### Density and effective hole mass of crystals of space group R-3m

For 10 crystals of space group R-3m I have put together the density and effective hole mass below. None of these numbers are measured. They come from PBEsol calculations run in VASP.

\begin{tabular}{lrr}
\hline
crystal & density (g/cm³) & hole mass (mₑ) \\
\hline
NaCrS2 & 3.324 & 2.0 \\
KIF2 & 3.635 & 2.2 \\
Li4HgP2 & 3.699 & 0.6 \\
ScCuSe2 & 4.543 & 0.3 \\
CaZnTe2 & 5.545 & 0.3 \\
YSc2Ga2N5 & 5.823 & 0.6 \\
CsBiF4 & 5.925 & 1.8 \\
MnSe & 5.983 & 0.2 \\
Y2AlGa2N5 & 6.178 & 0.5 \\
LaOF & 6.203 & 2.2 \\
\hline
\end{tabular}

Of the crystals in the table, LaOF has the highest density (6.203 g/cm³) and NaCrS2 the lowest density (3.324 g/cm³). If you sort the crystals by effective hole mass, the density jumps around without any clear trend.